### Point defects in crystals that contain nitrogen: calculated distance to the site's neighbours, change in volume per atom and density of states near the Fermi level

Below are the calculated distance to the site's neighbours, change in volume per atom and density of states near the Fermi level of 15 point defects in crystals that contain nitrogen. All values come from PBE calculations in VASP.

| crystal | crystal structure | defect | mean distance to neighbours (Å) | change in volume (%) | DOS within 0.4 eV of the Fermi level (states/eV per atom) |
|---|---|---|---|---|---|
| Zr5C2N3 | R-3m | 25% P | 2.62 | 3.87 | 0.298 |
| AlGaAsN | R3m | Te-doped, cell of 28 atoms | 2.60 | 2.95 | 0.131 |
| ZrTi4N5 | Immm | 25% Bi | 2.40 | 14.48 | 0.398 |
| Ti4C3N | Pm-3m | F-doped, cell of 32 atoms | 2.32 | 1.36 | 0.274 |
| HfTi2N3 | P-3m1 | 16.7% O | 2.28 | 0.60 | 0.414 |
| ZrHf6N7 | C2/m | 7.14% C | 2.26 | 0.54 | 0.294 |
| HfTiN2 | P4/nmm | 12.5% C | 2.24 | 0.86 | 0.374 |
| HfTiCN | P4/mmm | V-doped, cell of 32 atoms | 2.22 | -0.52 | 0.319 |
| TaWN2 | Pmc2_1 | 6.25% C | 2.22 | 0.15 | 0.365 |
| HfNbN2 | P-6m2 | 25% Ta | 2.21 | 0.00 | 0.359 |
| Hf2TaNbN4 | P3m1 | W-doped, cell of 32 atoms | 2.20 | -0.36 | 0.257 |
| ZrHf5N6 | P-6m2 | 20% W | 2.20 | -2.31 | 0.346 |
| WMoN2 | P3m1 | 6.25% B | 2.19 | 0.58 | 0.365 |
| Al3PN2 | P3m1 | 8.33% Cd | 2.19 | 0.77 | 0.140 |
| VWN2 | P-6m2 | 5.56% O | 2.18 | 0.33 | 0.518 |

The highest density of states near the Fermi level belongs to VWN2 with 5.56% O (0.518 states/eV per atom). The lowest belongs to Te-doped AlGaAsN (0.131 states/eV per atom). Within this set, knowing the distance to the site's neighbours of a crystal says little about its density of states near the Fermi level. The mean density of states near the Fermi level is 0.416 states/eV per atom for the 3 crystals that contain tungsten and 0.300 states/eV per atom for all others.